Calculated mean nearest-neighbour distance, density and minimum direct gap for crystals of three elements

The mean nearest-neighbour distance, density and minimum direct gap of 9 crystals of three elements were calculated with r2SCAN in VASP and are gathered in the table that follows. No calculation lies behind the mean atomic mass, which is determined by the composition given in the formula.

| crystal | structure | mean nearest-neighbour distance (Å) | density (g/cm³) | mean atomic mass (u) | minimum direct gap (eV) |
|---|---|---|---|---|---|
| Ca2AuBi | Heusler | 3.2836 | 7.404 | 121.5 | 0.230 |
| Ca2AuSb | Heusler | 3.2475 | 6.281 | 99.7 | 0.515 |
| Y2GeTe4 | I-4m2 | 3.0399 | 5.547 | 108.7 | 0.811 |
| Cu4Br3Cl | Pm-3m | 2.6454 | 5.935 | 66.2 | 1.661 |
| ScPdAs | half-Heusler | 2.6431 | 6.609 | 75.4 | 0.859 |
| Cd2As3I | C2/c | 2.6078 | 5.861 | 96.1 | 1.486 |
| Ca3SeO2 | P-3m1 | 2.5470 | 3.666 | 38.5 | 2.256 |
| Ga2InAs3 | Imm2 | 2.4814 | 5.399 | 79.8 | 0.496 |
| YOF | half-Heusler | 2.3308 | 5.277 | 41.3 | 6.359 |

At 3.2836 Å, the mean nearest-neighbour distance of Ca2AuBi is the largest listed, whereas that of YOF, at 2.3308 Å, is the smallest. On the whole, the density follows the mean nearest-neighbour distance. Where the mean nearest-neighbour distance is larger, the density is usually higher too. Not every pair follows it, however. For Y2GeTe4 the mean nearest-neighbour distance is 3.0399 Å and for ScPdAs it is 2.6431 Å, so Y2GeTe4 has the larger mean nearest-neighbour distance, but its density of 5.547 g/cm³ is lower than the 6.609 g/cm³ found for ScPdAs.